### Results for films that contain arsenic: electron affinity, minimum direct gap and ionisation energy

The table lists 9 films that contain arsenic with their electron affinity, minimum direct gap and ionisation energy. All values were calculated with LDA in VASP. The crystal structures had been relaxed beforehand with PBEsol.

| crystal | crystal structure | film | electron affinity (eV) | minimum direct gap (eV) | ionisation energy (eV) |
|---|---|---|---|---|---|
| LiAsSe2(110) | C2/m | 16.2 Å | 5.0 | 0.3 | 5.2 |
| Ir2SbAsS2(001) | P2_1 | 5.9 Å | 4.7 | 0.5 | 5.1 |
| InAs(110) | – | 13 Å, As at the surface | 4.6 | 0.5 | 5.0 |
| AlIn2AsP2(11-20) | P3m1 | 6.1 Å | 5.0 | 0.6 | 5.5 |
| AlGaSbAs(11-20) | P3m1 | 8.4 Å | 4.2 | 1.1 | 5.3 |
| GaAs(11-20) | wurtzite | 8.0 Å | 4.1 | 1.4 | 5.4 |
| Al6As5P(010) | Cm | 18.0 Å | 4.7 | 1.4 | 5.6 |
| Na3AsS4(001) | I-43m | 17.5 Å | 4.6 | 1.5 | 6.1 |
| Al4GaAs5(100) | Imm2 | 4.0 Å | 4.0 | 1.8 | 5.7 |

Crystals with a higher ionisation energy tend to have a larger minimum direct gap as well. The rule is not strict. Compare LiAsSe2(110) and InAs(110). The ionisation energy of LiAsSe2(110) is higher, at 5.2 eV against 5.0 eV. Yet its minimum direct gap is smaller: 0.3 eV against 0.5 eV. On average, the minimum direct gap is 1.4 eV for the 3 crystals that contain gallium, and 0.8 eV for the rest.